Computed net spin moment per atom, density of states near the Fermi level and degree of spin polarisation near the Fermi level across crystals of three elements

We report the net spin moment per atom, density of states near the Fermi level and degree of spin polarisation near the Fermi level of 7 crystals of three elements, calculated at the PBE level with GPAW 26.7.0. Crystal structures were relaxed beforehand with PBEsol.

| crystal | net moment per atom (μB) | DOS within 0.2 eV of the Fermi level (states/eV per atom) | degree of spin polarisation (%) |
|---|---|---|---|
| CoNiO2 (R-3m) | 0.25 | 0.6 | 99.9 |
| AlFe3B (Pm-3m) | 0.81 | 0.7 | 67.2 |
| Al2Co3Au3 (Fmmm) | 0.33 | 0.8 | 68.0 |
| TaCrSe4 (Cmmm) | 0.46 | 0.4 | 47.2 |
| CrWN2 (P3m1) | 0.43 | 0.5 | 43.1 |
| TaMnGa2 (Cmmm) | 0.65 | 0.6 | 8.5 |
| CrCoBr4 (Cmmm) | 0.17 | 0.7 | 99.9 |

With 0.81 μB, the net spin moment per atom of AlFe3B is the largest in the set. At the other end, CrCoBr4 has 0.17 μB. The data show a tendency for net spin moment per atom to be smaller where degree of spin polarisation near the Fermi level is higher. An exception is AlFe3B, whose degree of spin polarisation near the Fermi level of 67.2 % exceeds that of CrWN2 (43.1 %), yet whose net spin moment per atom (0.81 μB) is larger than that of CrWN2 (0.43 μB). A mean net spin moment per atom of 0.25 μB is found for the 3 crystals that contain cobalt. The remaining crystals average 0.59 μB. For AlFe3B and Al2Co3Au3, the degrees of spin polarisation near the Fermi level almost coincide at 67.2 % and 68.0 %, while the net spin moments per atom are 0.81 μB and 0.33 μB.